## The Fermi velocity, density and mean nearest-neighbour distance of crystals of the CsCl type

For 14 crystals of the CsCl type, the table gives the Fermi velocity, density and mean nearest-neighbour distance. These are calculated values, obtained with SCAN in VASP 6.6.1. The mean atomic mass is included for reference and follows from the formula, not from any calculation.

```json
[
  {"crystal": "RhGe", "mean Fermi velocity (×10⁵ m/s)": 3.79, "density (g/cm³)": 10.412, "mean atomic mass (u)": 87.8, "mean nearest-neighbour distance (Å)": 2.6296},
  {"crystal": "YAg", "mean Fermi velocity (×10⁵ m/s)": 6.28, "density (g/cm³)": 6.963, "mean atomic mass (u)": 98.4, "mean nearest-neighbour distance (Å)": 3.1237},
  {"crystal": "PbSe", "mean Fermi velocity (×10⁵ m/s)": 4.51, "density (g/cm³)": 9.047, "mean atomic mass (u)": 143.1, "mean nearest-neighbour distance (Å)": 3.2433},
  {"crystal": "ScAg", "mean Fermi velocity (×10⁵ m/s)": 5.79, "density (g/cm³)": 6.496, "mean atomic mass (u)": 76.4, "mean nearest-neighbour distance (Å)": 2.9385},
  {"crystal": "AlRh", "mean Fermi velocity (×10⁵ m/s)": 5.48, "density (g/cm³)": 8.300, "mean atomic mass (u)": 64.9, "mean nearest-neighbour distance (Å)": 2.5652},
  {"crystal": "BeNi", "mean Fermi velocity (×10⁵ m/s)": 4.26, "density (g/cm³)": 6.577, "mean atomic mass (u)": 33.9, "mean nearest-neighbour distance (Å)": 2.2308},
  {"crystal": "InSn", "mean Fermi velocity (×10⁵ m/s)": 13.82, "density (g/cm³)": 7.268, "mean atomic mass (u)": 116.8, "mean nearest-neighbour distance (Å)": 3.2603},
  {"crystal": "GaNi", "mean Fermi velocity (×10⁵ m/s)": 7.20, "density (g/cm³)": 9.043, "mean atomic mass (u)": 64.2, "mean nearest-neighbour distance (Å)": 2.4835},
  {"crystal": "LuHg", "mean Fermi velocity (×10⁵ m/s)": 7.36, "density (g/cm³)": 13.646, "mean atomic mass (u)": 187.8, "mean nearest-neighbour distance (Å)": 3.0963},
  {"crystal": "SrCd", "mean Fermi velocity (×10⁵ m/s)": 6.29, "density (g/cm³)": 5.144, "mean atomic mass (u)": 100.0, "mean nearest-neighbour distance (Å)": 3.4744},
  {"crystal": "YCu", "mean Fermi velocity (×10⁵ m/s)": 6.40, "density (g/cm³)": 6.187, "mean atomic mass (u)": 76.2, "mean nearest-neighbour distance (Å)": 2.9843},
  {"crystal": "LaAg", "mean Fermi velocity (×10⁵ m/s)": 5.92, "density (g/cm³)": 7.509, "mean atomic mass (u)": 123.4, "mean nearest-neighbour distance (Å)": 3.2849},
  {"crystal": "CoGe", "mean Fermi velocity (×10⁵ m/s)": 7.80, "density (g/cm³)": 9.043, "mean atomic mass (u)": 65.8, "mean nearest-neighbour distance (Å)": 2.5035},
  {"crystal": "NiPt", "mean Fermi velocity (×10⁵ m/s)": 3.52, "density (g/cm³)": 16.759, "mean atomic mass (u)": 126.9, "mean nearest-neighbour distance (Å)": 2.5372}
]
```

Crystals with a higher mean atomic mass mostly have a larger mean nearest-neighbour distance as well, though the trend is not strict. The trend does not hold for LuHg and SrCd. With 187.8 u against 100.0 u, LuHg has the higher mean atomic mass, and still its mean nearest-neighbour distance, at 3.0963 Å, is smaller than that of SrCd, at 3.4744 Å.

Comparing NiPt with YAg gives a further exception. The mean atomic mass is higher for NiPt (126.9 u against 98.4 u), but the mean nearest-neighbour distance of NiPt is smaller (2.5372 Å against 3.1237 Å). Of all the crystals listed, SrCd has the largest mean nearest-neighbour distance (3.4744 Å) and BeNi the smallest (2.2308 Å).